## Crystals that contain zirconium compared by longitudinal speed of sound, Poisson's ratio and shear modulus

This table covers 11 crystals that contain zirconium. The longitudinal speed of sound, Poisson's ratio and shear modulus shown for each were calculated with PBEsol, with the unnamed plane-wave code as the code. These results do not tell us which of the crystals can be made. Some of them exist only on paper.

| crystal | structure | longitudinal speed of sound (km/s) | Poisson's ratio | shear modulus (GPa) |
|---|---|---|---|---|
| ZrTaSi2 | P4/mmm | 5.4 | 0.32 | 59.2 |
| Zr3Al3Ag2Pd | P-62m | 5.6 | 0.30 | 61.8 |
| Sr3Zr2TiO9 | Cmmm | 7.1 | 0.30 | 74.2 |
| ZrRuN2 | P4/mmm | 6.9 | 0.37 | 84.0 |
| Zr2AsN | P4/mmm | 6.4 | 0.27 | 90.1 |
| BaSrZrPdO6 | F-43m | 6.7 | 0.26 | 94.6 |
| CeZr3O8 | Pm-3m | 7.5 | 0.32 | 100.1 |
| Ba3Zr2HfO9 | P-3m1 | 6.5 | 0.25 | 100.5 |
| Ba2ZrGeO6 | P4/mmm | 6.8 | 0.23 | 106.0 |
| Zr3TiNb2N6 | C2/m | 8.2 | 0.26 | 162.6 |
| Zr2NbCN2 | P-3m1 | 8.2 | 0.24 | 174.2 |

The mean longitudinal speed of sound is 7.4 km/s for the group of 4 crystals that contain nitrogen, against 6.5 km/s outside that group. The longitudinal speed of sound and the shear modulus mostly move together here. A crystal with a higher longitudinal speed of sound usually also has a higher shear modulus. The trend does not hold for Sr3Zr2TiO9 and Ba3Zr2HfO9. The longitudinal speed of sound is 7.1 km/s for Sr3Zr2TiO9 and 6.5 km/s for Ba3Zr2HfO9, while the shear modulus is 74.2 GPa for Sr3Zr2TiO9, which is lower than the 100.5 GPa of Ba3Zr2HfO9.